### Table: maximum shift of a host atom, outward shift of the neighbours and defect formation energy of point defects in crystals that contain zinc

Here are maximum shift of a host atom, outward shift of the neighbours and defect formation energy for 7 point defects in crystals that contain zinc. None of these are measured. They were calculated with MACE-MPA-0+D3(BJ) in MACE.

```
crystal     crystal structure                                             defect  max. shift of a host atom (Å)  mean outward shift of neighbours (Å)  defect formation energy (eV)
Mg2ZnCdTe4                 P1  Mg-on-Zn antisite (site 2 of 2), cell of 32 atoms                           0.11                                  0.10                          −0.9
ZnAlInSe4                 I-4                In-on-Al antisite, cell of 35 atoms                           0.19                                  0.19                           0.9
Na2Zn3Te4               P-43m         Na vacancy (site 1 of 2), cell of 35 atoms                           0.28                                 −0.28                           1.1
Zn2CdS3                  P3m1         Cd vacancy (site 1 of 2), cell of 35 atoms                           0.33                                 −0.28                           3.0
Zn2CdO3                Cmc2_1          O vacancy (site 2 of 3), cell of 23 atoms                           0.47                                 −0.16                           3.5
MgZn2O3                Cmc2_1                       Mg vacancy, cell of 23 atoms                           0.32                                  0.18                           7.6
InGaZnO4                  R3m                       Ga vacancy, cell of 27 atoms                           0.48                                  0.19                           8.4
```

The defect formation energy ranges from −0.9 eV for the Mg-on-Zn antisite in Mg2ZnCdTe4 to 8.4 eV for the Ga vacancy in InGaZnO4. Sort the crystals by maximum shift of a host atom. The defect formation energy then mostly rises along the list. So a larger maximum shift of a host atom tends to go with a higher defect formation energy.

Compare the Cd vacancy in Zn2CdS3 with the Mg vacancy in MgZn2O3. The Cd vacancy in Zn2CdS3 has the larger maximum shift of a host atom: 0.33 Å against 0.32 Å. Its defect formation energy is lower, though: 3.0 eV against 7.6 eV. 3 crystals here contain oxygen. Their mean defect formation energy is 6.5 eV. For the others, it is 1.0 eV. Two conventions apply. The defects are neutral, and atoms are exchanged with the pure elements.